Using the unnamed code, the mean nearest-neighbour distance and product of resistivity and mean free path were calculated at the PBEsol level for 16 crystals of two elements, and the values are summarised in the following table.

| crystal | structure | mean nearest-neighbour distance (Å) | resistivity × mean free path (×10⁻¹⁶ Ω m²) |
|---|---|---|---|
| Cu3Pt | Fm-3m | 2.5253 | 9.288 |
| TaNb | P4/mmm | 2.8359 | 4.736 |
| LuAg | CsCl type | 3.0350 | 12.089 |
| NbP2 | P6/mmm | 2.5164 | 5.639 |
| Zr2Ni | I4/mcm | 2.6751 | 11.689 |
| IrRu | P-3m1 | 2.6277 | 5.167 |
| OsB2 | P6_3/mmc | 1.9706 | 14.833 |
| CuAu3 | Pmm2 | 2.7625 | 8.582 |
| Pt2B | Pnnm | 2.1482 | 13.081 |
| ZrW2 | cubic Laves | 2.8336 | 14.497 |
| RuB2 | P6_3/mmc | 1.9568 | 15.293 |
| Ta3W | Fm-3m | 2.8084 | 4.895 |
| CoSi2 | fluorite | 2.3002 | 9.201 |
| TaW3 | P4/mmm | 2.7459 | 8.939 |
| In3Pt2 | P-3m1 | 2.7256 | 18.368 |
| CaGe | Cmcm | 2.8227 | 24.412 |

The data show no consistent trend linking the product of resistivity and mean free path to the mean nearest-neighbour distance. Crystals that contain tantalum, of which there are 3, show a mean product of resistivity and mean free path of 6.190 ×10⁻¹⁶ Ω m², against 12.472 ×10⁻¹⁶ Ω m² for the rest of the table. The mean nearest-neighbour distance of TaW3 (2.7459 Å) is close to that of In3Pt2 (2.7256 Å), whereas their products of resistivity and mean free path differ appreciably (8.939 ×10⁻¹⁶ Ω m² and 18.368 ×10⁻¹⁶ Ω m²). CaGe shows the largest product of resistivity and mean free path (24.412 ×10⁻¹⁶ Ω m²) and TaNb the smallest (4.736 ×10⁻¹⁶ Ω m²).